The table lists the electron affinity, mean nearest-neighbour distance and ionisation energy of 8 films that contain silver, all calculated with LDA in VASP.

```
crystal,crystal structure,film,electron affinity (eV),mean nearest-neighbour distance (Å),ionisation energy (eV)
GaAgO2(11-20),P3m1,6.2 Å,5.50,1.915,6.4
Ag3AuS2(0001),R32,8.2 Å,5.21,2.323,6.2
Na3AgO2(111),–,"13 Å, Ag at the surface",4.74,2.325,4.8
Ag2Se(100),Cmcm,9.0 Å,4.92,2.547,5.6
YAgSe2(11-20),P3m1,4.1 Å,3.91,2.577,5.6
Ag2HgSiTe4(100),I-42m,9.3 Å,4.96,2.580,5.3
AgInTe2(110),I-42d,4.5 Å,4.06,2.683,5.6
CsAg2Cl3(110),–,"8 Å, Ag at the surface",6.72,2.972,7.2
```

The electron affinity and the ionisation energy largely go together: a larger electron affinity usually comes with a higher ionisation energy. One exception is Na3AgO2(111), which has a larger electron affinity than YAgSe2(11-20) (4.74 eV against 3.91 eV) but a lower ionisation energy (4.8 eV against 5.6 eV).